## Calculated substitution energy and distance to the site's neighbours of cadmium-doped crystals that contain arsenic

Calculations with PBE in GPAW gave the substitution energy and distance to the site's neighbours of the 7 cadmium-doped crystals that contain arsenic shown below.

| crystal | crystal structure | defect | substitution energy (eV) | mean distance to neighbours (Å) |
|---|---|---|---|---|
| Al7As6P | Imm2 | Cd-doped, cell of 28 atoms | 1.57 | 2.593 |
| AlGa4As5 | R3m | Cd-doped, cell of 40 atoms | 1.10 | 2.604 |
| In3AsP2 | P3m1 | Cd-doped, cell of 24 atoms | 0.78 | 2.613 |
| GaIn2SbAs2 | P3m1 | Cd-doped, cell of 24 atoms | 0.75 | 2.749 |
| Ga2SbAs | P3m1 | Cd-doped, cell of 36 atoms | 0.43 | 2.695 |
| ZnSnAsP | Pmm2 | Cd-doped, cell of 32 atoms | 0.39 | 2.592 |
| ZnGeAs2 | I-42d | Cd-doped, cell of 32 atoms | 0.39 | 2.613 |

The data give no clear trend of distance to the site's neighbours with substitution energy. Defect energies are given for neutral defects, with atoms exchanged with the pure elements.